Here are 14 crystals of space group Imm2. The density and mean nearest-neighbour distance in each row come from PET-OMat-S calculations run in UPET 0.3.1.

| crystal | density (g/cm³) | mean nearest-neighbour distance (Å) |
|---|---|---|
| Ga2InSb2P | 5.085 | 2.6029 |
| CdHg2TeSeS | 6.690 | 2.6874 |
| GaIn2P3 | 4.440 | 2.4511 |
| Ta2NbN3 | 12.493 | 2.2305 |
| Si2Ge3Pb | 5.249 | 2.4975 |
| Si2C | 2.882 | 1.9857 |
| TiTaVC3 | 8.571 | 2.1426 |
| Si5Ge4C | 3.862 | 2.2190 |
| GaSbTe2Se | 6.213 | 2.9543 |
| Ta3CN2 | 13.742 | 2.1026 |
| Al2InAs3 | 4.297 | 2.5071 |
| La2AlInSiGe | 5.826 | 2.7635 |
| CeZnCu | 7.665 | 2.7515 |
| InAgBi | 9.311 | 3.1561 |

No clear link between the mean nearest-neighbour distance and the density shows up in these rows. The mean nearest-neighbour distance ranges from 1.9857 Å for Si2C up to 3.1561 Å for InAgBi. Same mean nearest-neighbour distance within a small margin, 2.2305 Å for Ta2NbN3 and 2.2190 Å for Si5Ge4C, but a clear gap in density: 12.493 g/cm³ and 3.862 g/cm³.